This table holds calculated lattice parameter c and Fermi velocity for 7 crystals of space group I-4m2. The calculations used PBE as implemented in the unnamed code.

```
crystal  c (Å)  mean Fermi velocity (×10⁵ m/s)
PtSi      2.77                           7.250
GaSn      3.10                          10.929
GaSi      2.71                          11.441
ZnSn      3.09                          11.786
SnPb      3.29                          11.796
SiSn      3.05                          12.177
SiGe      2.77                          12.986
```

The lattice parameter c and the Fermi velocity show no consistent connection here. The highest Fermi velocity belongs to SiGe, at 12.986 ×10⁵ m/s. The lowest Fermi velocity belongs to PtSi, at 7.250 ×10⁵ m/s.